This table gathers 10 crystals that contain selenium and gives the band gap, formation energy and volume per atom of each, as PBEsol predicts them in Quantum ESPRESSO 7.5.

| crystal | structure | band gap (eV) | formation energy (eV/atom) | volume per atom (Å³) |
|---|---|---|---|---|
| NbSe2 | I4_1/a | 0.0 | -0.6590 | 22.828 |
| Ti2NbVSe8 | Pmmm | 0.0 | -0.7986 | 21.604 |
| CuSbSe2 | P3m1 | 0.0 | 0.0074 | 24.863 |
| SnPb2SeS2 | I4/mmm | 0.0 | -0.5213 | 25.811 |
| Mg3CdTe3Se | P4/mmm | 0.0 | -0.7327 | 24.933 |
| SbSe2F | P4_2/mmc | 0.0 | -0.1086 | 32.116 |
| RbOs2Se6 | Fd-3m | 0.0 | -0.0028 | 26.650 |
| HfGeSe | P4/nmm | 0.0 | -1.0288 | 18.314 |
| Sc2AlGaSe6 | Cm | 0.2 | -1.1002 | 22.749 |
| Zn6Te2SeS3 | Pmm2 | 1.1 | -0.6057 | 22.412 |

No crystal here has a volume per atom above that of SbSe2F, 32.116 Å³, and none falls below that of HfGeSe, 18.314 Å³. Crystals with a larger volume per atom mostly have a higher formation energy as well. With a volume per atom of 25.811 Å³, SnPb2SeS2 outranks CuSbSe2 at 24.863 Å³. Its formation energy, however, comes out lower: -0.5213 eV/atom for SnPb2SeS2 against 0.0074 eV/atom for CuSbSe2. Compare Mg3CdTe3Se with Zn6Te2SeS3 and the rule fails again. The volume per atom is larger for Mg3CdTe3Se, 24.933 Å³ rather than 22.412 Å³. The formation energy, however, is lower for Mg3CdTe3Se: -0.7327 eV/atom, where Zn6Te2SeS3 has -0.6057 eV/atom. Compare Sc2AlGaSe6 and Zn6Te2SeS3: almost equal in volume per atom (22.749 Å³ and 22.412 Å³), they part ways in formation energy (-1.1002 eV/atom and -0.6057 eV/atom).